So what we're looking at is outward shift of the neighbours and gap between filled and empty levels for 12 point defects in crystals that contain gallium, all calculated with r2SCAN in the unnamed code.

| crystal | crystal structure | defect | mean outward shift of neighbours (Å) | gap between filled and empty levels (eV) |
|---|---|---|---|---|
| AlGaAg2Se4 | I-4 | Se vacancy, cell of 39 atoms | 0.03 | 1.57 |
| AlGa2In3N6 | Cm | In-on-Ga antisite (site 2 of 2), cell of 36 atoms | 0.16 | 1.04 |
| Sc2GaInN4 | P3m1 | Sc vacancy (site 2 of 2), cell of 31 atoms | 0.20 | 0.42 |
| GaIn2As3 | Imm2 | In-on-Ga antisite, cell of 30 atoms | 0.14 | 0.29 |
| Al3Ga2InN6 | Pm | Al vacancy (site 2 of 3), cell of 23 atoms | 0.25 | 0.24 |
| Ga2In2Te5S | Cm | S-on-Te antisite (next to 1 Ga and 2 In), cell of 30 atoms | -0.13 | 0.24 |
| Ga2In2Sb3As | Cm | Sb vacancy (site 3 of 3), cell of 31 atoms | -0.33 | 0.00 |
| Al5GaAs3P2N | Cm | As vacancy (site 1 of 3), cell of 35 atoms | -0.19 | 0.00 |
| ScGaN2 | R-3m | N vacancy, cell of 27 atoms | 0.05 | 0.00 |
| Al2Ga4As5N | Pm | As vacancy (site 2 of 5), cell of 23 atoms | -0.16 | 0.00 |
| AlGaInSb2P | C222_1 | Ga vacancy, cell of 23 atoms | -0.31 | 0.00 |
| GaP | R-3m | Ga vacancy, cell of 27 atoms | 0.01 | 0.00 |

- Among these crystals, the Al vacancy in Al3Ga2InN6 has the largest outward shift of the neighbours, 0.25 Å, while the Sb vacancy in Ga2In2Sb3As has the smallest, -0.33 Å.
- So gap between filled and empty levels and outward shift of the neighbours tend to rise together, and a larger gap between filled and empty levels generally means a larger outward shift of the neighbours.
- Against the trend, the Se vacancy in AlGaAg2Se4 has a larger gap between filled and empty levels than the Al vacancy in Al3Ga2InN6, 1.57 eV against 0.24 eV, and an outward shift of the neighbours that is smaller, 0.03 Å against 0.25 Å.
- For the outward shift of the neighbours, the 3 crystals that contain phosphorus give a mean of -0.16 Å, and all the others a mean of 0.02 Å.